Using VASP 6.6.1 with HLE16, we obtained the effective electron mass, effective hole mass and band gap of 7 crystals that contain selenium, listed below. The crystal structures were relaxed beforehand with r2SCAN. The mean atomic mass is set by the formula, not by the calculations.

| crystal | electron mass (mₑ) | mean atomic mass (u) | hole mass (mₑ) | band gap (eV) |
|---|---|---|---|---|
| Mg3ZnSe4 (P-43m) | 0.3 | 57 | 0.7 | 3.47 |
| AlGaCu2Te2Se2 (C2) | 0.2 | 80 | 0.5 | 1.37 |
| BaSe3 (P4/mbm) | 0.5 | 94 | 1.1 | 1.18 |
| Mg6SeS5 (P-62m) | 0.3 | 32 | 0.7 | 3.97 |
| Zn3CdSeS3 (P3m1) | 0.3 | 60 | 0.6 | 2.79 |
| BaSe3 (Cmcm) | 0.6 | 94 | 1.2 | 1.10 |
| Mg6Se5S (P-62m) | 0.2 | 48 | 0.6 | 3.09 |

The band gap and the mean atomic mass broadly move in opposite directions: where the band gap is larger, the mean atomic mass is mostly lower. The trend does not hold for Mg3ZnSe4 and Mg6Se5S. Although Mg3ZnSe4 has the larger band gap (3.47 eV versus 3.09 eV), its mean atomic mass of 57 u is higher than the 48 u of Mg6Se5S. The 3 crystals that contain magnesium have a mean band gap of 3.51 eV, compared with 1.61 eV for the rest. Among these crystals, Mg6SeS5 has the largest band gap (3.97 eV) and BaSe3 (Cmcm) the smallest (1.10 eV).